Lattice parameter a, density and band gap for a set of crystals of space group R3

We report here the lattice parameter a, density and band gap of 7 crystals of space group R3, each calculated with SCAN in GPAW 26.7.0.

| crystal | a (Å) | density (g/cm³) | band gap (eV) |
|---|---|---|---|
| ZnCdSn2O6 | 5.387 | 7.036 | 1.965 |
| Ru4SiGe3 | 6.807 | 9.791 | 0.237 |
| CsKGeH6O6 | 6.808 | 3.471 | 4.573 |
| CsKSnH6O6 | 6.908 | 3.742 | 4.340 |
| CsKPbH6O6 | 6.911 | 4.449 | 2.746 |
| CsKHfH6O6 | 6.954 | 4.284 | 5.489 |
| Ru4SiPb3 | 7.480 | 12.551 | 0.000 |

No clear relation between lattice parameter a and density is apparent in this table. For Ru4SiGe3 and CsKGeH6O6, the lattice parameter a is nearly identical (6.807 Å, 6.808 Å), while the density differs clearly (9.791 g/cm³, 3.471 g/cm³). Of all entries, Ru4SiPb3 has the largest lattice parameter a (7.480 Å) and ZnCdSn2O6 the smallest (5.387 Å). Down the group, the lattice parameter a increases monotonically (CsKGeH6O6 6.808 Å, CsKSnH6O6 6.908 Å, CsKPbH6O6 6.911 Å).